Below are 9 point defects in crystals that contain titanium with their maximum shift of a host atom, outward shift of the neighbours, gap between filled and empty levels and defect formation energy. The values come from PBE+D3(BJ) calculations run in the unnamed plane-wave code.

```
crystal       crystal structure                                                                         defect  max. shift of a host atom (Å)  mean outward shift of neighbours (Å)  gap between filled and empty levels (eV)  defect formation energy (eV)
TiSnSeS3                   P3m1  Ti-on-Sn antisite, +1.6% biaxial strain in the (0001) plane, cell of 24 atoms                           0.13                                −0.100                                      0.00                          −2.0
ZrTiS4                    P-3m1                                            Zr-on-Ti antisite, cell of 24 atoms                           0.09                                 0.093                                      0.08                          −0.8
Hf3TiSe4S4                 P3m1                               S-on-Se antisite (site 1 of 4), cell of 48 atoms                           0.03                                −0.024                                      0.14                          −0.6
Zr2TiSnN4Cl4               Fmm2                                            Ti-on-Zr antisite, cell of 36 atoms                           0.19                                −0.052                                      1.31                           0.8
TiSn2Se3S3                 P3m1                               S-on-Sn antisite (site 1 of 2), cell of 36 atoms                           0.09                                −0.085                                      0.24                           2.1
TiSn2Se6                  P-3m1                                            Sn-on-Ti antisite, cell of 36 atoms                           0.13                                 0.130                                      0.00                           2.2
TiSnS4                    P-3m1                                                   Ti vacancy, cell of 23 atoms                           0.79                                 0.054                                      0.96                           5.4
ZrTiSe2S2                  P3m1                                                   Zr vacancy, cell of 23 atoms                           1.02                                 0.126                                      0.17                           6.5
TiS3                     P2_1/m                                                   Ti vacancy, cell of 31 atoms                           0.23                                 0.012                                      0.00                           6.9
```

The defect formation energy is highest for the Ti vacancy in TiS3, at 6.9 eV, and lowest for the Ti-on-Sn antisite in TiSnSeS3, at −2.0 eV. Where the maximum shift of a host atom is larger, the defect formation energy is mostly higher too. Compare the Ti-on-Sn antisite in TiSnSeS3 with the S-on-Se antisite in Hf3TiSe4S4. With 0.13 Å against 0.03 Å, the Ti-on-Sn antisite in TiSnSeS3 has the larger maximum shift of a host atom. Its defect formation energy, however, is lower, at −2.0 eV against −0.6 eV. These energies are for neutral defects. The pure elements serve as the source and sink of atoms.